A comparison of ionisation energy, band gap and electron affinity across films with (010) faces that contain tellurium

The table below lists the ionisation energy, band gap and electron affinity of 10 films with (010) faces that contain tellurium, all calculated with r2SCAN in GPAW.

```
crystal,crystal structure,film,ionisation energy (eV),band gap (eV),electron affinity (eV)
BeCd4Te3Se2(010),Cm,8.6 Å,5.8,2.0,3.8
Cd2TeSe(010),Pmn2_1,8.9 Å,5.7,1.7,4.0
Zn5HgTe6(010),Cm,6.5 Å,5.4,1.9,3.5
Ge6TeSe5(010),Cm,11.9 Å,5.1,1.0,4.1
Zn2BeTeS2(010),Imm2,7.8 Å,5.1,1.9,3.1
Ag4TeSe(010),Pc,8.7 Å,5.0,0.8,4.2
PbTe(010),NiAs type,7.7 Å,5.0,0.9,4.0
Pb3TeSe2(010),C2/c,19.8 Å,4.8,0.6,4.2
Ge2Sb2Te5(010),Cm,6.0 Å,4.6,0.9,3.7
Sn3Te2Se(010),C2/m,13.1 Å,4.6,0.7,3.9
```

In most cases, a crystal with a higher ionisation energy than another also has a larger band gap. An example of an exception is provided by Cd2TeSe(010) and Zn2BeTeS2(010). The ionisation energy is higher for Cd2TeSe(010) (5.7 eV) than for Zn2BeTeS2(010) (5.1 eV), but the band gap is smaller for Cd2TeSe(010), at 1.7 eV against 1.9 eV.